### The bulk modulus, Young's modulus, maximum zone-centre phonon frequency without LO shift and formation energy of crystals of four elements

Calculated with PET-OMat-S in UPET, the bulk modulus, Young's modulus, maximum zone-centre phonon frequency without LO shift and formation energy of 14 crystals of four elements are set out below.

| crystal | structure | bulk modulus (GPa) | Young's modulus (GPa) | max. phonon at Γ, no LO shift (cm⁻¹) | formation energy (eV/atom) |
|---|---|---|---|---|---|
| GaAuTeS | Pm | 16 | 19.9 | 316 | -0.14 |
| Mg3HgTe3S | Pmm2 | 36 | 34.1 | 328 | -0.75 |
| KLaSn2Se6 | P4/mmm | 43 | 21.6 | 192 | -0.77 |
| Zn5HgTe4Se2 | P3m1 | 44 | 52.1 | 213 | -0.46 |
| Al4GaAsP4 | Cm | 78 | 114.3 | 428 | -0.56 |
| Sc6SiSnB | P-6 | 78 | 110.0 | 426 | -0.46 |
| MnCrCd2Pt2 | R3m | 110 | 47.5 | 154 | 0.12 |
| Co2SbAsS2 | P2_1 | 124 | 197.3 | 365 | -0.38 |
| CoNiPtSi6 | Imm2 | 163 | 118.4 | 402 | -0.43 |
| Y2Sc2InN5 | R3m | 167 | 261.7 | 586 | -1.41 |
| Pd3Pt2IrSi3 | Pm | 167 | 142.8 | 386 | -0.61 |
| VCo4Ni3Si4 | Pm | 201 | 177.5 | 428 | -0.45 |
| Co2Ni6Si3Ge | P3m1 | 202 | 152.0 | 384 | -0.40 |
| Hf4NbCrN6 | P-3m1 | 253 | 335.8 | 544 | -1.45 |

The highest maximum zone-centre phonon frequency without LO shift in the table belongs to Y2Sc2InN5, at 586 cm⁻¹, and the lowest to MnCrCd2Pt2, at 154 cm⁻¹. The Young's moduli and maximum zone-centre phonon frequencies without LO shift broadly rise together: crystals with a higher Young's modulus mostly show a higher maximum zone-centre phonon frequency without LO shift. The tendency does not hold for Co2SbAsS2 and Al4GaAsP4. Here the crystal with the higher Young's modulus, Co2SbAsS2 (197.3 GPa against 114.3 GPa), has the lower maximum zone-centre phonon frequency without LO shift (365 cm⁻¹ against 428 cm⁻¹). MnCrCd2Pt2 and GaAuTeS likewise break the trend. The Young's modulus of MnCrCd2Pt2 is higher, at 47.5 GPa compared with 19.9 GPa, whereas its maximum zone-centre phonon frequency without LO shift is lower: 154 cm⁻¹ against 316 cm⁻¹ for GaAuTeS.